Silicon vacancies: defect formation energy, outward shift of the neighbours and density of states near the Fermi level

The table below lists the defect formation energy, outward shift of the neighbours and density of states near the Fermi level of 13 silicon vacancies, calculated with PBEsol in the unnamed code.

| crystal | crystal structure | defect | defect formation energy (eV) | mean outward shift of neighbours (Å) | DOS within 0.4 eV of the Fermi level (states/eV per atom) |
|---|---|---|---|---|---|
| ThSi | P6_3/mmc | Si vacancy, cell of 31 atoms | 1.741 | -0.1 | 0.61 |
| Co3NiSi4 | R3 | Si vacancy (next to 6 Co, 1 Ni and 6 Si), cell of 31 atoms | 1.732 | 0.0 | 0.35 |
| La2CuIr4Si3 | P-4m2 | Si vacancy (4-fold site), cell of 29 atoms | 2.575 | 0.1 | 0.42 |
| Pt2Si | P31m | Si vacancy (site 2 of 2), cell of 26 atoms | 3.010 | 0.0 | 0.41 |
| Ta2W3Si5Ge5 | Cm | Si vacancy (next to 1 Ge, 4 Si, 4 Ta and 1 W), cell of 44 atoms | 3.186 | 0.0 | 0.30 |
| NbSi3C4 | P3m1 | Si vacancy (site 3 of 3), cell of 31 atoms | 6.196 | 0.3 | 0.29 |
| Ti2Si3Ge | C2 | Si vacancy (next to 2 Ge, 3 Si and 5 Ti), cell of 35 atoms | 2.493 | 0.0 | 0.46 |
| TaW2Si6 | C2/m | Si vacancy (next to 5 Si, 3 Ta and 2 W), cell of 26 atoms | 3.190 | 0.0 | 0.34 |
| ZrTiSi4 | Amm2 | Si vacancy (site 1 of 4), cell of 29 atoms | 1.455 | -0.1 | 0.30 |
| Co3NiSi3Ge | R3 | Si vacancy, cell of 31 atoms | 1.440 | 0.0 | 0.38 |
| SiGe | C2/c | Si vacancy, cell of 31 atoms | 1.392 | -0.4 | 0.20 |
| Ba2SrSi6 | P-1 | Si vacancy (site 1 of 3), cell of 35 atoms | 1.053 | -0.2 | 0.36 |
| HfReSi | P-62m | Si vacancy (9-fold site), cell of 26 atoms | 4.499 | 0.0 | 0.46 |

Knowing the outward shift of the neighbours of a crystal here tells you little about its density of states near the Fermi level. The highest density of states near the Fermi level in the table belongs to the Si vacancy in ThSi (0.61 states/eV per atom), the lowest to the Si vacancy in SiGe (0.20 states/eV per atom). These are neutral defects, and their energies refer to exchange of atoms with the pure elements.